# Crystals of three elements: computed volume per atom and density

For 10 crystals of three elements, volume per atom and density were calculated with r2SCAN in VASP. The table sums up what came out. Mean atomic mass is listed for reference only. It comes from the formula, not from the calculations.

```
crystal                volume per atom (Å³)  density (g/cm³)  mean atomic mass (u)
NaSrAs (half-Heusler)                 31.09            3.303                  61.8
BaMg2As2 (P-3m1)                      27.13            4.111                  67.2
SiGeSn (Pmm2)                         25.54            4.756                  73.1
CrWO6 (Cmmm)                          13.88            4.961                  41.5
Ga5SbAs4 (R3m)                        23.95            5.339                  77.0
Ti3V2N5 (R-3m)                         9.17            5.715                  31.6
Nb2AsP (P-6m2)                        16.93            7.154                  72.9
Cd3WN4 (Pmn2_1)                       15.46            7.749                  72.1
CaPtO3 (Cmcm)                         11.51            8.168                  56.6
RuMoGe2 (P2_1)                        14.81            9.595                  85.6
```

In most cases a larger volume per atom goes along with a lower density. Compare Nb2AsP with CrWO6: Nb2AsP has the larger volume per atom, 16.93 Å³ against 13.88 Å³, and still its density is higher, 7.154 g/cm³ against 4.961 g/cm³. The higher density of Nb2AsP comes entirely from heavier atoms. Its mean atomic mass is 72.9 u, against 41.5 u for CrWO6, which more than makes up for its larger volume per atom. The volume per atom is largest for NaSrAs, at 31.09 Å³, and smallest for Ti3V2N5, at 9.17 Å³. Crystals that contain arsenic (4 of them) average 24.77 Å³ in volume per atom, compared with 15.06 Å³ for the remainder.